## Results for tin vacancies: maximum shift of a host atom and outward shift of the neighbours

Below are calculated values of maximum shift of a host atom and outward shift of the neighbours for 16 tin vacancies. All calculations used PBEsol in VASP 6.6.1.

```
crystal      crystal structure                                                                 defect  max. shift of a host atom (Å)  mean outward shift of neighbours (Å)
Al2SnPbO6                   R3                                           Sn vacancy, cell of 39 atoms                          0.364                                  0.22
LiAlSn2O6                   R3                             Sn vacancy (site 1 of 2), cell of 39 atoms                          0.574                                  0.19
SnSiO4                    Cmmm  Sn vacancy, +1.5% biaxial strain in the (001) plane, cell of 23 atoms                          0.360                                  0.12
Li7Sn2                    Cmmm                           Sn vacancy (next to 14 Li), cell of 35 atoms                          0.346                                  0.09
MgSn2Pb3Se6               P3m1                             Sn vacancy (site 1 of 2), cell of 35 atoms                          0.119                                  0.05
GeSnO4                    Cmmm                                           Sn vacancy, cell of 23 atoms                          0.156                                  0.05
AuSn2                 fluorite                                           Sn vacancy, cell of 23 atoms                          0.162                                  0.03
Al3Ni4Sn                 Im-3m                                           Sn vacancy, cell of 31 atoms                          0.079                                 -0.06
LiAg2Sn                Heusler                                           Sn vacancy, cell of 31 atoms                          0.256                                 -0.26
NaSnSb                  P6_3mc                                           Sn vacancy, cell of 23 atoms                          0.482                                 -0.37
Si2GeSn                    R3m                                           Sn vacancy, cell of 27 atoms                          0.738                                 -0.56
GeSn                      P3m1                             Sn vacancy (site 3 of 3), cell of 23 atoms                          0.639                                 -0.58
Si3Sn                      R3m                                           Sn vacancy, cell of 27 atoms                          0.761                                 -0.60
Si4Ge3Sn3                  R3m                            Sn vacancy (next to 4 Si), cell of 29 atoms                          2.526                                 -0.79
Si2Sn                     P3m1                             Sn vacancy (site 2 of 2), cell of 23 atoms                          2.664                                 -0.79
SiSn                      Imm2                             Sn vacancy (site 1 of 3), cell of 29 atoms                          2.552                                 -0.79
```

As a rule, the maximum shift of a host atom is smaller for the crystals whose outward shift of the neighbours is larger. The tendency does not hold for the Sn vacancy in Al2SnPbO6 and the Sn vacancy in Al3Ni4Sn. Although the Sn vacancy in Al2SnPbO6 has the larger outward shift of the neighbours, 0.22 Å against -0.06 Å, its maximum shift of a host atom of 0.364 Å is larger than the 0.079 Å of the Sn vacancy in Al3Ni4Sn.

The comparison of the Sn vacancy in LiAlSn2O6 with the Sn vacancy in AuSn2 gives another exception. The values of outward shift of the neighbours are 0.19 Å for the Sn vacancy in LiAlSn2O6 and 0.03 Å for the Sn vacancy in AuSn2, and those of maximum shift of a host atom are 0.574 Å and 0.162 Å. The outward shift of the neighbours of the Sn vacancy in LiAlSn2O6 is thus larger, while its maximum shift of a host atom is larger. Mean outward shift of the neighbours: 0.14 Å for the 4 crystals that contain oxygen, -0.39 Å for the rest.